**Computed minimum direct gaps for a set of crystals of two elements**

Using VASP at the SCAN level, we calculated the minimum direct gaps of 8 crystals of two elements. The results are tabulated below. Structural relaxation was carried out separately, using r2SCAN+D3(BJ), before the properties were calculated. The mean atomic mass column is taken from the formula rather than from the calculations.

```
crystal	mean atomic mass (u)	minimum direct gap (eV)
ZnBr2 (R-3m)	75.06	3.784
CdBr2 (R-3m)	90.74	3.515
HgBr2 (R-3m)	120.13	2.011
AsS2 (C2/m)	46.35	1.547
RuO4 (C2/c)	33.01	2.623
InSe (P-6m2)	96.90	0.689
ZnI2 (P4_2/nmc)	106.39	2.809
InS (C2/m)	73.44	1.893
```

The minimum direct gap does not appear to follow the mean atomic mass in any consistent way here. The minimum direct gap decreases at each step along ZnBr2 3.784 eV, CdBr2 3.515 eV, HgBr2 2.011 eV, in which a single element is replaced by the next one down its group.